Below you will find 10 crystals of space group Pmm2 that contain arsenic, each with its minimum optical phonon frequency, density and mean nearest-neighbour distance as calculated in MACE 0.3.16 with MACE-MPA-0.

| crystal | min. optical phonon at Γ (cm⁻¹) | density (g/cm³) | mean nearest-neighbour distance (Å) |
|---|---|---|---|
| In4As3P | 50.7 | 5.14 | 2.632 |
| CoIrAsP | −120.6 | 10.13 | 2.382 |
| AlGaSbAs | 70.1 | 4.59 | 2.548 |
| Zn3Pd3As2 | −28.4 | 8.77 | 2.635 |
| GaIn3As3P | 51.6 | 5.07 | 2.587 |
| TaZn2SbAs4 | 40.5 | 5.96 | 2.516 |
| Al8AsP7 | 90.9 | 2.51 | 2.381 |
| InBSbAs | 60.5 | 5.86 | 2.311 |
| InSbAsP | −119.0 | 6.09 | 2.720 |
| Al3SbAsP3 | 44.7 | 3.33 | 2.427 |

There is a tendency for a higher density to go with a lower minimum optical phonon frequency. It is a tendency, not a strict rule. The tendency does not hold for InBSbAs and Al3SbAsP3. Although InBSbAs has a higher density (5.86 g/cm³ against 3.33 g/cm³), its minimum optical phonon frequency (60.5 cm⁻¹) is higher than that of Al3SbAsP3 (44.7 cm⁻¹). Among the 3 crystals that contain aluminium, the density averages 3.48 g/cm³, while the other crystals average 6.72 g/cm³. A negative number in the frequency column should be read as an imaginary frequency. Where one appears, the structure cannot be stable in this form.